We report the calculated mean nearest-neighbour distance and density of states near the Fermi level of 10 crystals that contain carbon. All values come from PBEsol runs in VASP 6.6.1.

```
crystal        structure  mean nearest-neighbour distance (Å)  DOS within 0.2 eV of the Fermi level (states/eV per atom)
Zr5C2N3             R-3m                                2.285                                                        0.2
Si3Ge2PbC2            Cm                                2.097                                                        0.3
Zr2Hf3CN4           Immm                                2.259                                                        0.3
VW4C5              P-6m2                                2.167                                                        0.3
Hf2SnC          P6_3/mmc                                2.457                                                        0.4
TaNb2CN2            Immm                                2.179                                                        0.4
PtSiC       half-Heusler                                2.349                                                        0.4
HfMoCN             I-4m2                                2.161                                                        0.6
Hf2Mo2CN            Cmmm                                2.127                                                        0.6
Zr3CN                R3c                                2.264                                                        0.7
```

At the extremes of mean nearest-neighbour distance lie Hf2SnC, with 2.457 Å, and Si3Ge2PbC2, with 2.097 Å. The density of states near the Fermi level and the mean nearest-neighbour distance show no clear relation in this table.